## Computed formation energy and mean nearest-neighbour distance of crystals that contain sulfur

Here we have 7 crystals that contain sulfur, and the table gives their formation energy and mean nearest-neighbour distance as we calculate them with PET-OMat-S in UPET 0.3.1. We work out the mean atomic mass from the formula, so it isn't a result of the calculations.

| crystal | formation energy (eV/atom) | mean nearest-neighbour distance (Å) | mean atomic mass (u) |
|---|---|---|---|
| Ge7Te3Se3S (Cm) | -0.150 | 2.6296 | 83 |
| TlS (I4/mcm) | -0.224 | 2.8054 | 118 |
| HgPbSeS (Pmm2) | -0.251 | 2.7393 | 130 |
| MnS (rock salt) | -0.525 | 2.4867 | 43 |
| CsAgMoS4 (F-43m) | -0.534 | 2.5625 | 66 |
| Zn4TeSe2S (Cm) | -0.649 | 2.4450 | 72 |
| Zn6TeS5 (P3m1) | -0.719 | 2.3789 | 57 |

- If we compare any two crystals, the one with the larger mean nearest-neighbour distance most often has the higher formation energy as well.
- TlS breaks this: its mean nearest-neighbour distance is 2.8054 Å against 2.6296 Å for Ge7Te3Se3S, so it has the larger mean nearest-neighbour distance, yet its formation energy of -0.224 eV/atom is lower than the -0.150 eV/atom of Ge7Te3Se3S.
- The formation energy runs from -0.719 eV/atom for Zn6TeS5 up to -0.150 eV/atom for Ge7Te3Se3S.